Computed maximum zone-centre phonon frequency without LO shift and mean nearest-neighbour distance for a set of crystals that contain sulfur

The table lists the maximum zone-centre phonon frequency without LO shift and mean nearest-neighbour distance of 18 crystals that contain sulfur, all calculated with r2SCAN in the unnamed plane-wave code.

| crystal | structure | max. phonon at Γ, no LO shift (cm⁻¹) | mean nearest-neighbour distance (Å) |
|---|---|---|---|
| LiCSN | R3m | 2211.1 | 1.4757 |
| AuPS4 | I-4 | 521.4 | 2.1130 |
| MgZn4S5 | I-4m2 | 411.1 | 2.3487 |
| MgZn3S4 | P-43m | 364.7 | 2.3540 |
| TiS2 | Pca2_1 | 401.6 | 2.3686 |
| AgGaS2 | R-3m | 402.2 | 2.3777 |
| Na2Al2SeS3 | C2 | 448.5 | 2.4012 |
| LiInS2 | I-42d | 373.1 | 2.4483 |
| Zn2Hg2TeSe2S | P3m1 | 300.1 | 2.5092 |
| ZnCd2Se2S | I-4m2 | 272.3 | 2.5105 |
| NbS | NiAs type | 378.5 | 2.5242 |
| Cd3SeS2 | P3m1 | 291.4 | 2.5683 |
| Cd8Se3S5 | P3m1 | 291.5 | 2.5694 |
| Cd2SeS | Pmn2_1 | 280.7 | 2.5712 |
| La4TeSO4 | Cmmm | 537.2 | 2.5961 |
| PbS2 | Fd-3m | 278.7 | 2.6852 |
| Cd3TeS2 | P-3m1 | 249.0 | 2.7973 |
| MgPb2SeS2 | P-3m1 | 254.4 | 2.8588 |

Crystals with a higher maximum zone-centre phonon frequency without LO shift mostly have a smaller mean nearest-neighbour distance. La4TeSO4 and MgZn3S4 go against the tendency. With 537.2 cm⁻¹ against 364.7 cm⁻¹, the maximum zone-centre phonon frequency without LO shift of La4TeSO4 is higher, while its mean nearest-neighbour distance, 2.5961 Å, is larger than that of MgZn3S4, 2.3540 Å. The highest maximum zone-centre phonon frequency without LO shift belongs to LiCSN (2211.1 cm⁻¹), the lowest maximum zone-centre phonon frequency without LO shift to Cd3TeS2 (249.0 cm⁻¹).